For 8 crystals that contain aluminium I have computed the density of states near the Fermi level and Fermi velocity with LDA, using FLEUR. The results are collected in the table below. The crystal structures used here had previously been relaxed with PBEsol. I have included the mean atomic mass for reference. It is taken from the formula, not computed.

```
crystal    structure  mean atomic mass (u)  DOS within 0.2 eV of the Fermi level (states/eV per atom)  mean Fermi velocity (×10⁵ m/s)
AlAg          P4/nmm                    67                                                      0.254                            9.67
Li2AlPd        F-43m                    37                                                      0.367                            8.49
AlCuIr          Pmmm                    94                                                      0.360                            7.96
Al3Pt     Cu3Au type                    69                                                      0.434                            6.89
AlNiCu          Pmmm                    50                                                      0.422                            6.33
Al3Co     Cu3Au type                    35                                                      0.379                            5.53
TiAl2Mo         Pmmm                    49                                                      0.567                            3.96
TiAlNiRh        P4mm                    59                                                      0.859                            3.01
```

The density of states near the Fermi level ranges from 0.254 states/eV per atom for AlAg to 0.859 states/eV per atom for TiAlNiRh. Looking down the table, I see that the crystals with a higher Fermi velocity mostly show a lower density of states near the Fermi level. A counterexample: Al3Pt (Fermi velocity 6.89 ×10⁵ m/s, density of states near the Fermi level 0.434 states/eV per atom) and Al3Co (Fermi velocity 5.53 ×10⁵ m/s, density of states near the Fermi level 0.379 states/eV per atom). The Fermi velocity of Al3Pt is higher, yet its density of states near the Fermi level is higher.